**Films that contain calcium and their calculated ionisation energy and band gap**

Listed here are 7 films that contain calcium together with their ionisation energy and band gap, which were computed with PBEsol+D3(BJ) using GPAW. The geometries were taken from an earlier relaxation with PBEsol.

```
crystal,crystal structure,film,ionisation energy (eV),band gap (eV)
CaF2(010),Pnma,8.9 Å,7.702,6.58
Ca2ClF3(010),–,"7 Å, Cl at the surface",8.025,6.00
Ca2BrF3(010),–,"7 Å, Br at the surface",7.500,5.15
Ca2HF3(010),–,"7 Å, H at the surface",5.705,4.66
CaH2(010),Pnma,7.1 Å,4.349,2.96
CaGeN2(110),I-42d,3.8 Å,4.404,1.66
CaMg2Bi2(0001),P-3m1,7.6 Å,3.932,0.74
```

In general, a higher ionisation energy goes along with a larger band gap in this set. This is not without exceptions. Ca2ClF3(010), whose ionisation energy of 8.025 eV is higher than that of CaF2(010) (7.702 eV), has a band gap of 6.00 eV, which is smaller than the 6.58 eV of CaF2(010). Of all the crystals in the table, CaF2(010) shows the largest band gap (6.58 eV) and CaMg2Bi2(0001) the smallest (0.74 eV).